Computed lattice parameter a and lattice parameter b for crystals of space group P1 that contain sulfur

Listed below are the lattice parameter a and lattice parameter b of 13 crystals of space group P1 that contain sulfur, as calculated with PBE in GPAW 26.7.0. The column for mean atomic mass comes straight from the formula of each crystal, not from the calculations.

| crystal | a (Å) | b (Å) | mean atomic mass (u) |
|---|---|---|---|
| Na3AgGe2S6 | 6.170 | 7.414 | 43 |
| Li4Ge2Se5S | 6.731 | 6.912 | 50 |
| ZrHfTi2S8 | 5.989 | 6.031 | 52 |
| Al2Ga2Se3S3 | 6.706 | 6.725 | 53 |
| Ga4Se3S3 | 6.565 | 6.654 | 61 |
| AlGaIn2Se3S3 | 6.539 | 6.562 | 66 |
| LiCuAgTeS3I | 5.822 | 5.874 | 66 |
| CsRbSb4S8 | 6.712 | 6.924 | 69 |
| AlGaIn2Se4S2 | 6.599 | 6.623 | 71 |
| In4TeSeS4 | 6.792 | 6.890 | 79 |
| In2Cu2Te2SeS | 5.999 | 6.003 | 90 |
| Cs2Ga2Te3S | 6.592 | 7.769 | 103 |
| Zn4Hg5Te6S3 | 7.598 | 7.603 | 118 |

On the whole, lattice parameter a follows lattice parameter b: where the lattice parameter b is larger, the lattice parameter a tends to be larger. For Cs2Ga2Te3S and In4TeSeS4 the tendency is reversed: lattice parameter b 7.769 Å against 6.890 Å, lattice parameter a 6.592 Å against 6.792 Å, so Cs2Ga2Te3S has the larger lattice parameter b but the smaller lattice parameter a.

Na3AgGe2S6 and Al2Ga2Se3S3 form a further exception. The lattice parameter b of Na3AgGe2S6, 7.414 Å, is larger than the 6.725 Å of Al2Ga2Se3S3, whereas the lattice parameter a of Na3AgGe2S6, 6.170 Å, is smaller than the 6.706 Å of Al2Ga2Se3S3. Of all entries, Cs2Ga2Te3S has the largest lattice parameter b (7.769 Å) and LiCuAgTeS3I the smallest (5.874 Å).